**Table of lattice parameter a and density for crystals of space group Pa-3 that contain selenium**

This step of the workflow collects the lattice parameter a and density of 9 crystals of space group Pa-3 that contain selenium, each calculated with LDA using GPAW.

| crystal | a (Å) | density (g/cm³) |
|---|---|---|
| HgSe2 | 6.632 | 8.165 |
| CdSe2 | 6.524 | 6.468 |
| MgSe2 | 6.354 | 4.719 |
| ZnSe2 | 6.166 | 6.326 |
| PdSe2 | 6.092 | 7.766 |
| SiSe2 | 6.085 | 5.484 |
| CuSe2 | 5.988 | 6.853 |
| NiSe2 | 5.778 | 7.460 |
| MnSe2 | 5.745 | 7.458 |

There is no clear connection here between the density and the lattice parameter a. The two ends of the lattice parameter a column are HgSe2, whose value of 6.632 Å is the largest, and MnSe2, whose value of 5.745 Å is the smallest. The lattice parameter a increases at each step of the series ZnSe2 6.166 Å, CdSe2 6.524 Å, HgSe2 6.632 Å. In this series, one element moves down a group while the rest stay the same. Volumes calculated with LDA tend to be slightly smaller than measured ones, which makes the densities slightly too high.